Crystals of space group R3: minimum direct gaps

For 10 crystals of space group R3 we tabulate the minimum direct gaps. These are computed results, obtained with PBE using CP2K. Structural relaxation was carried out earlier with PBEsol and not repeated for these calculations. The column of mean atomic masses needs no calculation, since it comes straight from the formula.

```
crystal,mean atomic mass (u),minimum direct gap (eV)
Li2ZrMoO6,30,2.80
K2Li2Ta3NbO12,46,2.78
Ce2SnPbO6,70,1.45
HfZn2PbO6,61,1.68
Ga3InO6,42,2.30
HfZn2SnO6,52,2.75
HfZn2GeO6,48,3.09
Li7TaO6,23,4.78
HfZn2SiO6,43,3.53
ZnCdSi2O6,33,3.23
```

The minimum direct gap and the mean atomic mass tend to move in opposite directions: a larger minimum direct gap mostly goes with a lower mean atomic mass. One case running against this is HfZn2GeO6, whose minimum direct gap (3.09 eV) exceeds that of Ga3InO6 (2.30 eV) while its mean atomic mass (48 u) is higher than that of Ga3InO6 (42 u). The largest minimum direct gap in the table belongs to Li7TaO6, at 4.78 eV, and the smallest to Ce2SnPbO6, at 1.45 eV.